I calculated the density of states near the Fermi level and net spin moment per atom for 8 crystals that contain iron with WC, using FLEUR MaX-R8.1, and list the results below. Structural relaxation was done separately, with PBE, before these runs.

| crystal | structure | DOS within 0.2 eV of the Fermi level (states/eV per atom) | net moment per atom (μB) |
|---|---|---|---|
| FeCoB2 | I-4m2 | 0.5 | 0.40 |
| FeNi3 | Cu3Au type | 0.8 | 1.19 |
| Fe2Ni | I4/mmm | 0.8 | 1.86 |
| Fe2Co2NiPd3 | P2/m | 0.9 | 1.41 |
| Mn2FeNi | P4/mmm | 1.0 | 1.88 |
| GaFe2Co | Heusler | 1.1 | 1.49 |
| Fe3Pd | Cu3Au type | 1.2 | 2.12 |
| Fe2CoNi | R3m | 1.2 | 1.83 |

The net spin moment per atom is largest for Fe3Pd and smallest for FeCoB2. Crystals with a larger net spin moment per atom mostly have a higher density of states near the Fermi level as well. The tendency does not hold for Fe2Ni and GaFe2Co. Although Fe2Ni has the larger net spin moment per atom, 1.86 μB compared with 1.49 μB, its density of states near the Fermi level of 0.8 states/eV per atom is lower than the 1.1 states/eV per atom of GaFe2Co. With net spin moment per atom values of 1.86 μB and 1.83 μB, Fe2Ni and Fe2CoNi are almost equal in this respect, yet their density of states near the Fermi level differs clearly: 0.8 states/eV per atom against 1.2 states/eV per atom. Taking only the 4 crystals that contain cobalt, the mean net spin moment per atom is 1.28 μB, compared with 1.76 μB for all other entries.